**Films with (11-20) faces and their work function and density of states near the Fermi level**

For 17 films with (11-20) faces, this entry gives work function and density of states near the Fermi level as obtained from r2SCAN+SOC calculations in the unnamed plane-wave code. Structural relaxation preceded these calculations and was done with PBEsol.

```
crystal	crystal structure	film	work function (eV)	DOS within 0.2 eV of the Fermi level (states/eV per atom)
Si7Pb(11-20)	R3m	9.9 Å	4.59	0.2
TaSiC2(11-20)	–	10 Å, Ta at the surface	4.03	0.2
Ta2C(11-20)	R-3m	7.7 Å	3.84	0.7
SrZnGaPt(11-20)	R3m	6.5 Å	2.86	0.4
TaC(11-20)	WC type	10.6 Å	4.13	0.5
Ta7P2C5(11-20)	–	11 Å, P at the surface	4.39	0.7
WSiC2(11-20)	P6_3mc	4.6 Å	4.63	0.2
La2Al2I(11-20)	P6_3/mmc	4.4 Å	3.24	0.9
Li4InAg2Bi(11-20)	R3m	11.6 Å	3.79	0.3
Th3Cd4Hg2(11-20)	–	7 Å, Cd at the surface	3.98	0.9
Ta2CS(11-20)	–	8 Å, C at the surface	4.03	0.4
NbAlMo(11-20)	P3m1	9.0 Å	4.42	0.8
Th3In4Hg2(11-20)	–	7 Å, In at the surface	4.02	0.9
Ta10B3P5C2(11-20)	–	8 Å, C at the surface	4.17	0.5
HfTiCN(11-20)	R3m	7.8 Å	3.22	0.3
Ta10Ga2B3P5(11-20)	–	8 Å, Ga at the surface	4.83	0.6
ZrWC2(11-20)	P-6m2	9.3 Å	3.88	0.5
```

Of the crystals listed, Ta10Ga2B3P5(11-20) has the largest work function, 4.83 eV, and SrZnGaPt(11-20) the smallest, 2.86 eV. Sorting the table by work function does not bring the densities of states near the Fermi level into any clear order. Similar work function does not imply similar density of states near the Fermi level: Th3Cd4Hg2(11-20) (3.98 eV, 0.9 states/eV per atom) and Ta2CS(11-20) (4.03 eV, 0.4 states/eV per atom) show this.